## Maximum gap near the Fermi level and outward shift of the neighbours across a set of point defects in crystals that contain phosphorus

Here we look at 12 point defects in crystals that contain phosphorus. For each one, the maximum gap near the Fermi level and outward shift of the neighbours were computed with PBEsol, using VASP 6.6.1, and the results are collected in the table.

```
crystal     crystal structure                                                                         defect  max. gap near the Fermi level (eV)  mean outward shift of neighbours (Å)
Al4Ga2As5P               P3m1                              Ga-on-As antisite (site 4 of 5), cell of 36 atoms                                 0.2                                  0.03
InB4Sb4P                  I-4                                                   Sb vacancy, cell of 29 atoms                                 0.3                                  0.01
GaP                      R-3m  P-on-Ga antisite, +0.75% biaxial strain in the (0001) plane, cell of 28 atoms                                 0.4                                  0.04
Ga4As3P                    Cm                                     Ga vacancy (site 2 of 4), cell of 31 atoms                                 0.5                                 −0.22
GaBAsP                    R3m          P vacancy, −1.2% biaxial strain in the (0001) plane, cell of 27 atoms                                 0.6                                  0.17
GaBP2                     R3m                                                    B vacancy, cell of 27 atoms                                 0.7                                 −0.31
AlGaIn2P4                 R3m                              Al-on-In antisite (site 2 of 2), cell of 32 atoms                                 0.9                                 −0.13
AlGa2P3                 I-4m2                                     P vacancy (next to 4 Ga), cell of 29 atoms                                 0.9                                 −0.23
AlGa2In2P5                 Cm                            P vacancy (next to 2 Ga and 2 In), cell of 29 atoms                                 1.0                                 −0.18
AlGa2InP4                  Cm                                            In-on-Al antisite, cell of 32 atoms                                 1.0                                  0.12
Al2Ga3P5                  R3m                              Al-on-Ga antisite (site 1 of 3), cell of 30 atoms                                 1.4                                  0.01
Al5GaP6                  P31m                              Ga-on-Al antisite (site 1 of 2), cell of 36 atoms                                 1.6                                 −0.01
```

Start by finding the ends of the range. The Ga-on-Al antisite in Al5GaP6 has the largest maximum gap near the Fermi level in the table, 1.6 eV, and the Ga-on-As antisite in Al4Ga2As5P has the smallest maximum gap near the Fermi level, 0.2 eV. The outward shift of the neighbours and the maximum gap near the Fermi level do not follow each other in any clear way across these crystals.